## Calculated maximum atomic spin moments of crystals of three elements

We calculated the maximum atomic spin moments of 7 crystals of three elements with PBEsol, using FLEUR. The values are collected below. The crystal structures were relaxed beforehand with PBE. Unlike the other columns, the mean atomic mass needs no calculation and follows from the formula.

<table>
<tr><th>crystal</th><th>mean atomic mass (u)</th><th>max. spin moment of an atom (μB)</th></tr>
<tr><td>Mn2PdPt (Pmmm)</td><td>103</td><td>4.0</td></tr>
<tr><td>MnCoB8 (P2/m)</td><td>20</td><td>0.6</td></tr>
<tr><td>Fe3Co2Pd (P4/mmm)</td><td>65</td><td>2.9</td></tr>
<tr><td>Co3NiRu4 (P4/mmm)</td><td>80</td><td>1.4</td></tr>
<tr><td>MnNiSb (I-4m2)</td><td>78</td><td>3.7</td></tr>
<tr><td>MnFePt6 (P4/mmm)</td><td>160</td><td>3.8</td></tr>
<tr><td>FeCuPt2 (P4/mmm)</td><td>127</td><td>3.3</td></tr>
</table>

Mn2PdPt has the largest maximum atomic spin moment, at 4.0 μB. MnCoB8 has the smallest, at 0.6 μB. Sorting by mean atomic mass roughly sorts by maximum atomic spin moment too: a higher mean atomic mass mostly goes with a larger maximum atomic spin moment. Co3NiRu4 and Fe3Co2Pd break the pattern. Co3NiRu4 has the higher mean atomic mass, 80 u to 65 u, but its maximum atomic spin moment is smaller, 1.4 μB to 2.9 μB. The mean maximum atomic spin moment is 1.6 μB for the 3 crystals that contain cobalt and 3.7 μB for all others.